Calculated minimum direct gap, effective electron mass and effective hole mass of crystals that contain germanium

The following table holds calculated values. It gives the minimum direct gap, effective electron mass and effective hole mass for 11 crystals that contain germanium. The calculations used LDA in GPAW with local orbitals. All structures had already been relaxed with r2SCAN+rVV10. This is a different method from the one used for the values. The mean atomic mass is not a result of the calculations. It follows from the formula of each crystal.

| crystal | minimum direct gap (eV) | mean atomic mass (u) | electron mass (mₑ) | hole mass (mₑ) |
|---|---|---|---|---|
| GeSnSe2 (Pm) | 0.85 | 87.3 | 0.302 | 0.333 |
| GeBi4Te6S (P-3m1) | 0.43 | 142.2 | 0.202 | 0.170 |
| In2Ge2S5 (P-3m1) | 0.69 | 59.5 | 0.281 | 0.643 |
| Ge4Te2SeS (Pm) | 0.31 | 82.1 | 0.205 | 0.503 |
| ScGe2SbTe5 (P3m1) | 0.47 | 105.6 | 0.213 | 0.156 |
| GeAs4Te6S (P-3m1) | 0.43 | 97.5 | 0.154 | 0.272 |
| GeH (P-3m1) | 0.85 | 36.8 | 0.056 | 0.104 |
| Ge2Bi2Se5 (P-3m1) | 0.37 | 106.5 | 0.145 | 0.207 |
| Ge4TeSe2S (Pm) | 0.82 | 76.0 | 0.336 | 0.749 |
| Sc2Ge2Se5 (P-3m1) | 0.74 | 70.0 | 0.227 | 1.038 |
| Ge3SnTeSe3 (Pm) | 0.62 | 87.6 | 0.414 | 0.356 |

The table shows a tendency. The effective electron mass mostly grows with the effective hole mass. Sc2Ge2Se5 and Ge3SnTeSe3 go against this tendency. The effective hole mass of Sc2Ge2Se5 is larger, at 1.038 mₑ against 0.356 mₑ. Yet its effective electron mass is smaller, at 0.227 mₑ against 0.414 mₑ.